**Table of Young's modulus and band gap for crystals that contain germanium**

This step of the workflow collects the Young's modulus and band gap of 9 crystals that contain germanium, each calculated with PBEsol using GPAW 26.7.0.

| crystal | structure | Young's modulus (GPa) | band gap (eV) |
|---|---|---|---|
| GeSn3Te4 | Pm-3m | 84 | 0.0 |
| GeSe | R3m | 87 | 0.3 |
| Ge3Sn | P-6m2 | 90 | 0.0 |
| Li4Ga4SiGe3 | P-43m | 97 | 0.0 |
| BeCdGe2As4 | I-4 | 97 | 0.3 |
| SiGe3 | P-6m2 | 122 | 0.2 |
| SiGe | R3 | 136 | 0.3 |
| Si2GeC | I-42d | 230 | 0.4 |
| Si5GeSn3C9 | P31m | 316 | 0.7 |

Across most of the table, the crystals with a higher Young's modulus are also the ones with a larger band gap. One exception is Li4Ga4SiGe3 compared with GeSe: its Young's modulus is higher, 97 GPa against 87 GPa, but its band gap of 0.0 eV is smaller than the 0.3 eV of GeSe.